**Calculated change in volume per atom and distance to the site's neighbours for point defects in crystals that contain zirconium**

The table lists change in volume per atom and distance to the site's neighbours for 14 point defects in crystals that contain zirconium, calculated with MACE-MPA-0 in MACE.

```
crystal     crystal structure                                               defect  change in volume (%)  mean distance to neighbours (Å)
Zr                       Cmcm  12.5% Ca, −1.5% biaxial strain in the (10-10) plane                 2.450                            3.248
Zr2HfCN2                 P3m1                                              11.1% P                 1.339                            2.457
ZrNbCN                    R3m                                                25% B                 0.808                            2.287
Sc2ZrAs2S2               Pmmm                           Se-doped, cell of 28 atoms                 0.707                            2.745
ZrTi3Si8                   Cm                           Nb-doped, cell of 24 atoms                 0.638                            2.710
ZrHf3N4                  Pmmm                                              12.5% C                 0.578                            2.261
ZrSiC2                 P6_3mc     12.5% Sc, +1% biaxial strain in the (0001) plane                 0.106                            2.156
Zr3C2                    R-3c                                              6.25% N                -0.265                            2.314
Zr3W3C5                    Cm                                             16.7% Hf                -0.404                            2.264
ZrH                  P4_2/mmc                                             12.5% Hf                -0.526                            2.016
ZrTa6C7                  R-3m                                             16.7% Mo                -0.850                            2.213
NaZr2CoF11               C2/m                                              9.09% O                -1.053                            1.967
ZrTa2C3                  C2/m                                                25% W                -1.125                            2.247
ZrHf2CN2               I4/mmm                           Mo-doped, cell of 30 atoms                -1.392                            2.253
```

- The distance to the site's neighbours ranges from 1.967 Å for NaZr2CoF11 with 9.09% O to 3.248 Å for Zr with 12.5% Ca.
- The change in volume per atom and the distance to the site's neighbours tend to increase together across the table.
- Compare ZrH with 12.5% Hf with Mo-doped ZrHf2CN2: change in volume per atom -0.526 % and -1.392 %, distance to the site's neighbours 2.016 Å and 2.253 Å. Here the larger change in volume per atom comes with the smaller distance to the site's neighbours.